# Calculated net spin moments per atom of crystals that contain oxygen

Calculations with PW91 in FLEUR MaX-R8.1 have now been completed for 12 crystals that contain oxygen, and the table presents the resulting net spin moments per atom. Structural relaxation had been carried out in advance with PBEsol, and the resulting geometries were used as given. It should be stated that the mean atomic mass follows from the formula alone and is not a calculated quantity.

\begin{tabular}{lrr}
\hline
crystal & net moment per atom (μB) & mean atomic mass (u) \\
\hline
HfVO4 (Cmmm) & 0.17 & 48.90 \\
Nd2AlGaO6 (R-3) & 0.60 & 48.12 \\
TiFe2BiO6 (R3) & 0.01 & 46.45 \\
MnFe2O4 (spinel) & 1.00 & 32.95 \\
Fe2SeO (R-3m) & 1.56 & 51.66 \\
LaCoO3 (cubic perovskite) & 0.27 & 49.17 \\
MgCuO2 (P-6m2) & 0.00 & 29.96 \\
Gd2CuO4 (I4/mmm) & 1.99 & 63.15 \\
Ti3VO8 (C2/m) & 0.08 & 26.88 \\
Er2BiO2 (I4/mmm) & 1.13 & 115.10 \\
BiFeO3 (cubic perovskite) & 0.54 & 62.56 \\
NiO (R-3m) & 0.00 & 37.35 \\
\hline
\end{tabular}

A larger net spin moment per atom is, for the most part, accompanied by a higher mean atomic mass. The comparison of MnFe2O4 with HfVO4 runs against this tendency. Although the net spin moment per atom of MnFe2O4 is larger, at 1.00 μB compared with 0.17 μB, its mean atomic mass of 32.95 u is lower than the 48.90 u of HfVO4. The tendency is not followed by Ti3VO8 and NiO either. For Ti3VO8 the net spin moment per atom is 0.08 μB and for NiO it is 0.00 μB, so that Ti3VO8 has the larger net spin moment per atom. Its mean atomic mass, however, is lower: 26.88 u for Ti3VO8 against 37.35 u for NiO.